### Calculated minimum direct gaps of crystals of space group Cm

For 7 crystals of space group Cm, the minimum direct gaps were calculated with MS2 using GPAW 26.7.0, and the results are collected below. The geometries come from a prior relaxation with r2SCAN. Mean atomic masses follow directly from the formulas and are not calculation results.

| crystal | minimum direct gap (eV) | mean atomic mass (u) |
|---|---|---|
| KPH2SeO3 | 4.670 | 25 |
| Al8AsP7 | 1.928 | 32 |
| Ga8AsP7 | 1.839 | 53 |
| Si3Ge5 | 0.586 | 56 |
| In8AsP7 | 0.857 | 76 |
| Cd4TeSeS2 | 0.712 | 90 |
| Cd2TeS | 0.419 | 96 |

Of all entries, KPH2SeO3 has the largest minimum direct gap, at 4.670 eV, and Cd2TeS the smallest minimum direct gap, at 0.419 eV. In most cases, the larger the minimum direct gap, the lower the mean atomic mass.

The trend does not hold for In8AsP7 and Si3Ge5, among others: In8AsP7 has the larger minimum direct gap of the two (0.857 eV against 0.586 eV) but a higher mean atomic mass (76 u against 56 u). Replacing one element by the next member down its group lowers the minimum direct gap each time (Al8AsP7 1.928 eV, Ga8AsP7 1.839 eV, In8AsP7 0.857 eV). A mean minimum direct gap of 2.324 eV holds for the 4 crystals that contain phosphorus, compared with 0.572 eV for the remaining ones.